## Results for crystals that contain nitrogen: band gap and volume per atom

The following table gives 16 crystals that contain nitrogen together with their band gap and volume per atom, as obtained from rVV10 calculations run in the unnamed code.

```json
[
  {"crystal": "BN (P-6m2)", "band gap (eV)": 4.3, "volume per atom (Å³)": 9.09},
  {"crystal": "BN (P6_3/mmc)", "band gap (eV)": 4.1, "volume per atom (Å³)": 9.11},
  {"crystal": "H5C4SNO4 (P-1)", "band gap (eV)": 3.5, "volume per atom (Å³)": 9.92},
  {"crystal": "H2C4SN (P2_1/c)", "band gap (eV)": 2.8, "volume per atom (Å³)": 11.49},
  {"crystal": "H4C8N (P-1)", "band gap (eV)": 1.4, "volume per atom (Å³)": 10.12},
  {"crystal": "H2C5S2BrN2 (P2_1/c)", "band gap (eV)": 1.2, "volume per atom (Å³)": 14.94},
  {"crystal": "H3C4S2NO (P-1)", "band gap (eV)": 1.0, "volume per atom (Å³)": 12.15},
  {"crystal": "H3Se2C4NO (P-1)", "band gap (eV)": 0.5, "volume per atom (Å³)": 13.01},
  {"crystal": "Fe2As2Br3N3 (P1)", "band gap (eV)": 0.4, "volume per atom (Å³)": 22.16},
  {"crystal": "W2N3 (P6_3/mmc)", "band gap (eV)": 0.0, "volume per atom (Å³)": 11.52},
  {"crystal": "ZnGe4PbN2 (P-6m2)", "band gap (eV)": 0.0, "volume per atom (Å³)": 18.38},
  {"crystal": "Ti4ZnPbN2 (P-6m2)", "band gap (eV)": 0.0, "volume per atom (Å³)": 14.50},
  {"crystal": "Te2H3C4NO (P-1)", "band gap (eV)": 0.0, "volume per atom (Å³)": 14.60},
  {"crystal": "BaPbNCl (Pmm2)", "band gap (eV)": 0.0, "volume per atom (Å³)": 27.73},
  {"crystal": "Al3BSb2N2 (Pm)", "band gap (eV)": 0.0, "volume per atom (Å³)": 17.43},
  {"crystal": "ZnSi4PbN2 (P-6m2)", "band gap (eV)": 0.0, "volume per atom (Å³)": 17.08}
]
```

If you sort the table by volume per atom, you will find that a larger volume per atom generally means a smaller band gap. One exception is worth pointing out: H2C5S2BrN2 has a larger volume per atom than W2N3 (14.94 Å³ against 11.52 Å³), but its band gap is larger, 1.2 eV compared with 0.0 eV. At one end of the range is BaPbNCl, whose volume per atom is largest in the table at 27.73 Å³, and at the other end is BN (P-6m2), whose volume per atom is smallest, at 9.09 Å³. Compare H2C4SN and W2N3. Their volume per atom is very similar, 11.49 Å³ against 11.52 Å³, while the band gap is 2.8 eV for H2C4SN and 0.0 eV for W2N3. If we separate out the 4 crystals that contain lead, their volume per atom averages 19.42 Å³, against 12.96 Å³ for the others.